## Calculated elastic constant C11 and mean nearest-neighbour distance of crystals that contain lithium

Here we look at 14 crystals that contain lithium. Their elastic constant C11 and mean nearest-neighbour distance were calculated with PET-MAD-S 1.6, using UPET, and are collected in the table. No calculation is needed for the mean atomic mass, which is determined by the formula alone.

```
crystal,structure,mean atomic mass (u),C11 (GPa),mean nearest-neighbour distance (Å)
LiBiTe2,R3m,118,24.99,2.836
LiTl,Fd-3m,106,25.56,3.054
LiIn2Cd,F-43m,87,27.88,3.073
LiPbP,P4_2/mmc,82,70.21,2.552
LiCd,Fd-3m,60,47.36,2.888
CsLiTeO4,I-4,47,54.14,2.022
Li2HfWO6,P4/m,47,232.56,2.015
Li4InGe,P-6m2,36,71.94,2.641
LiGaS2,P3m1,35,84.10,2.249
Li2TiWO6,P4/m,34,244.88,1.985
LiAgH2,R-3m,29,87.99,2.100
Li7Ag2N3,R-3m,26,109.74,2.047
LiBF4,P-43m,16,74.30,1.496
Na4LiH5,I4/mmm,10,53.58,2.226
```

The elastic constant C11 ranges from 24.99 GPa for LiBiTe2 up to 244.88 GPa for Li2TiWO6. If we order the crystals by elastic constant C11, the mean nearest-neighbour distance mostly falls along the list. A case that runs against it is LiGaS2, whose elastic constant C11 of 84.10 GPa exceeds the 54.14 GPa of CsLiTeO4, while its mean nearest-neighbour distance of 2.249 Å is larger than the value for CsLiTeO4, 2.022 Å. We see the same departure from the trend for Li4InGe and Na4LiH5. Although Li4InGe has a higher elastic constant C11 than Na4LiH5 (71.94 GPa versus 53.58 GPa), its mean nearest-neighbour distance (2.641 Å) is larger than that of Na4LiH5 (2.226 Å). Of the crystals in the table, 3 contain oxygen. Their mean elastic constant C11 is 177.19 GPa, compared with 61.60 GPa for all the others.

Calculations of this kind do not tell us whether all of these crystals can be made. Some of them exist only on paper.